Survey of crystals that contain tantalum: formation energy, mean nearest-neighbour distance and density

Below are 16 crystals that contain tantalum with their formation energy, mean nearest-neighbour distance and density. Every value comes from a PBE+rVV10L calculation in VASP.

```
crystal     structure  formation energy (eV/atom)  mean nearest-neighbour distance (Å)  density (g/cm³)
Ta2Nb3           R-3m                       -0.01                                 2.82             11.8
TaCoNiRu        F-43m                       -0.03                                 2.60             12.3
Ta2W3            R-3m                       -0.11                                 2.76             18.1
Ta2Mo3           R-3m                       -0.17                                 2.75             13.0
Ta2Re3           R-3m                       -0.18                                 2.74             19.1
Ta2NbWGe8        Pmmm                       -0.19                                 2.76             10.4
Ta2Ni3Ru3        Pmmm                       -0.29                                 2.64             12.9
Ta2Al3Ru3        Pmmm                       -0.42                                 2.66             10.3
Ta4Ru2C3N3      P-62m                       -0.43                                 2.20             12.9
TaWMoP3           P-6                       -0.70                                 2.47             10.3
Ta4Nb2C3N3      P-62m                       -0.78                                 2.24             12.2
TaNbMoP3          P-6                       -0.90                                 2.50              8.3
TaNbP2          P-6m2                       -1.00                                 2.54              8.7
TaNbN2          P-6m2                       -1.21                                 2.21             11.7
TaNbN2           Pmm2                       -1.22                                 2.22             11.4
LiTaO3           R-3c                       -2.76                                 1.98              7.3
```

The highest formation energy belongs to Ta2Nb3 (-0.01 eV/atom), the lowest formation energy to LiTaO3 (-2.76 eV/atom). The mean nearest-neighbour distance and the formation energy tend to rise together: a larger mean nearest-neighbour distance usually comes with a higher formation energy. Compare Ta2NbWGe8 with TaCoNiRu: a larger mean nearest-neighbour distance for Ta2NbWGe8 (2.76 Å against 2.60 Å) comes with a lower formation energy (-0.19 eV/atom against -0.03 eV/atom).